**Calculated Poisson's ratio, Debye temperature and density of states near the Fermi level across crystals that contain hafnium**

Here we have 9 crystals that contain hafnium. Their Poisson's ratio, Debye temperature and density of states near the Fermi level were computed with PBE, using the unnamed code. The mean atomic mass in the table is not a calculated result: it follows directly from the chemical formula.

```
crystal    structure  Poisson's ratio  elastic Debye temperature (K)  DOS within 0.2 eV of the Fermi level (states/eV per atom)  mean atomic mass (u)
Hf2SiC        P4/mmm           0.2430                            399                                                      0.162                 99.27
Hf2CN         P4/mmm           0.1989                            543                                                      0.222                 95.75
HfAl3         I4/mmm           0.1911                            460                                                      0.297                 64.86
HfNbC2        P4/mmm           0.1996                            635                                                      0.304                 73.85
HfTiMo2C4       C2/m           0.2276                            683                                                      0.338                 58.29
HfMoCN          P3m1           0.2978                            481                                                      0.378                 75.11
HfTi4N5         R-3m           0.2278                            755                                                      0.417                 44.00
HfPdBi          I4mm           0.3664                            170                                                      0.482                164.63
HfWSiC          Pmmm           0.3363                            324                                                      0.558                100.61
```

For most of these crystals, a higher Debye temperature goes along with a lower mean atomic mass. Look at Hf2CN and HfAl3 to see that the rule is not strict: Hf2CN has a higher Debye temperature (543 K against 460 K), but a higher mean atomic mass (95.75 u against 64.86 u). At one end of the Debye temperature range we find HfTi4N5 with 755 K, and at the other end HfPdBi with 170 K.